# Band gaps across a set of crystals that contain oxygen

For 10 crystals that contain oxygen, the table gives the band gaps obtained from RPBE calculations in VASP 6.6.1. Before these calculations, all structures were relaxed with r2SCAN. From the formula alone follows the mean atomic mass, which is therefore not a calculated quantity.

| crystal | structure | band gap (eV) | mean atomic mass (u) |
|---|---|---|---|
| LuNbO4 | Cmmm | 2.363 | 55.3 |
| Ba3ZrTi2O9 | Pmm2 | 2.176 | 49.5 |
| CsCa4AsO3 | P-6m2 | 1.662 | 46.2 |
| CaZr2PbO6 | I-42m | 3.426 | 52.6 |
| TaNbO5 | Pmn2_1 | 2.237 | 50.6 |
| K3NbO8 | I-42m | 2.877 | 28.2 |
| CdGeCO | P3m1 | 0.000 | 53.3 |
| YAlGaInO6 | R3 | 2.942 | 39.6 |
| GeO2 | fluorite | 0.000 | 34.9 |
| GeO2 | P3_221 | 3.666 | 34.9 |

The 3 crystals that contain germanium have a mean band gap of 1.222 eV, the others one of 2.526 eV. Across this set, the mean atomic mass does not follow the band gap in any clear way. With RPBE, calculated band gaps usually come out smaller than measured values. These results do not show whether each crystal can be made. Some are known only on paper.